## Band gap, effective hole mass and volume per atom for a set of crystals of space group I-42m

SCAN calculations performed in VASP provide the band gap, effective hole mass and volume per atom of the 8 crystals of space group I-42m collected here.

| crystal | band gap (eV) | hole mass (mₑ) | volume per atom (Å³) |
|---|---|---|---|
| BaNa2SiS4 | 3.4 | 1.3 | 24.36 |
| SrZrAl2O6 | 3.2 | 1.0 | 10.10 |
| BaNa2SiSe4 | 2.7 | 1.0 | 27.88 |
| SrTiAl2O6 | 1.7 | 1.0 | 9.85 |
| SrAl2SnO6 | 1.4 | 1.2 | 10.26 |
| BaNa2SiTe4 | 1.4 | 0.7 | 34.92 |
| Al4Sb3As | 1.3 | 0.2 | 27.60 |
| Al2CuAgTe4 | 0.9 | 0.3 | 28.49 |

Effective hole mass and band gap are positively correlated in this set: crystals whose effective hole mass is larger mostly have a larger band gap. SrAl2SnO6 and SrZrAl2O6 run counter to this tendency. With 1.2 mₑ, SrAl2SnO6 has a larger effective hole mass than SrZrAl2O6 with 1.0 mₑ, but a smaller band gap: 1.4 eV compared with 3.2 eV.

Whether each of these crystals can actually be made is not established by such calculations. Some are known only on paper.